Each row is one of 8 crystals of space group Pm that contain nitrogen. The columns hold the volume per atom, shear modulus and minimum optical phonon frequency. We calculated them in MACE 0.3.16 with MACE-MPA-0.

| crystal | volume per atom (Å³) | shear modulus (GPa) | min. optical phonon at Γ (cm⁻¹) |
|---|---|---|---|
| ZrNb3C2N2 | 11.7 | 87.36 | 119.30 |
| Ti2Nb2CN | 13.3 | 89.89 | 110.73 |
| HfSi5N8 | 11.5 | 75.00 | 74.33 |
| Hf3Nb2Cr3N8 | 10.4 | 90.16 | 70.29 |
| NbMo2CN2 | 11.1 | 61.21 | 68.18 |
| HfSiGeN4 | 13.3 | 29.42 | 56.58 |
| AlGa7Sb2N6 | 15.6 | 35.91 | 49.96 |
| La8Te3Se3N4 | 27.3 | 24.13 | 22.84 |

In most cases a higher shear modulus goes with a higher minimum optical phonon frequency. Take Hf3Nb2Cr3N8 and ZrNb3C2N2. The shear modulus of Hf3Nb2Cr3N8 is higher, 90.16 GPa against 87.36 GPa. But its minimum optical phonon frequency is lower, 70.29 cm⁻¹ against 119.30 cm⁻¹.

Of all crystals here, Hf3Nb2Cr3N8 has the highest shear modulus: 90.16 GPa. La8Te3Se3N4 has the lowest shear modulus: 24.13 GPa. Ti2Nb2CN and Hf3Nb2Cr3N8 have nearly the same shear modulus, 89.89 GPa and 90.16 GPa. Their minimum optical phonon frequency differs clearly: 110.73 cm⁻¹ against 70.29 cm⁻¹. The 4 crystals that contain niobium have a mean shear modulus of 82.16 GPa. For the others the mean is 41.12 GPa. Some of these crystals exist only on paper. Calculations of this kind cannot show which of them can be made.